# The distance to the site's neighbours, change in volume per atom and maximum gap near the Fermi level of hafnium-doped crystals

Here we look at 9 hafnium-doped crystals. For each one, the table gives the distance to the site's neighbours, change in volume per atom and maximum gap near the Fermi level as calculated with r2SCAN using the unnamed plane-wave code.

<table>
<tr><th>crystal</th><th>crystal structure</th><th>defect</th><th>mean distance to neighbours (Å)</th><th>change in volume (%)</th><th>max. gap near the Fermi level (eV)</th></tr>
<tr><td>LiLaTi2O6</td><td>Pmm2</td><td>Hf-doped, cell of 40 atoms</td><td>2.050</td><td>2.065</td><td>2.668</td></tr>
<tr><td>LiNbO3</td><td>R3c</td><td>Hf-doped, cell of 40 atoms</td><td>2.094</td><td>3.081</td><td>3.292</td></tr>
<tr><td>Ba2ZrTiO6</td><td>Fm-3m</td><td>Hf-doped, cell of 40 atoms</td><td>2.096</td><td>−0.235</td><td>2.827</td></tr>
<tr><td>K3TaO8</td><td>I-42m</td><td>Hf-doped, cell of 48 atoms</td><td>2.110</td><td>0.934</td><td>3.723</td></tr>
<tr><td>TaNO</td><td>P2_1/c</td><td>Hf-doped, cell of 24 atoms</td><td>2.164</td><td>1.205</td><td>2.341</td></tr>
<tr><td>YScIn2N4</td><td>R-3m</td><td>Hf-doped, cell of 32 atoms</td><td>2.249</td><td>0.312</td><td>2.262</td></tr>
<tr><td>NbN</td><td>I4_1md</td><td>Hf-doped, cell of 36 atoms</td><td>2.257</td><td>0.421</td><td>0.521</td></tr>
<tr><td>YScInN3</td><td>P3m1</td><td>Hf-doped, cell of 24 atoms</td><td>2.267</td><td>−1.895</td><td>1.381</td></tr>
<tr><td>CuSbS2</td><td>Pnma</td><td>Hf-doped, cell of 32 atoms</td><td>2.504</td><td>−1.935</td><td>0.386</td></tr>
</table>

Looking down the column, Hf-doped K3TaO8 has the largest maximum gap near the Fermi level in the table (3.723 eV), while Hf-doped CuSbS2 has the smallest (0.386 eV). As a general pattern, the maximum gap near the Fermi level tends to be smaller where the distance to the site's neighbours is larger. Some crystals may not follow it. Exceptions do occur, such as Hf-doped K3TaO8 compared with Hf-doped LiLaTi2O6. With 2.110 Å against 2.050 Å, Hf-doped K3TaO8 has the larger distance to the site's neighbours, but its maximum gap near the Fermi level (3.723 eV) is larger than that of Hf-doped LiLaTi2O6 (2.668 eV).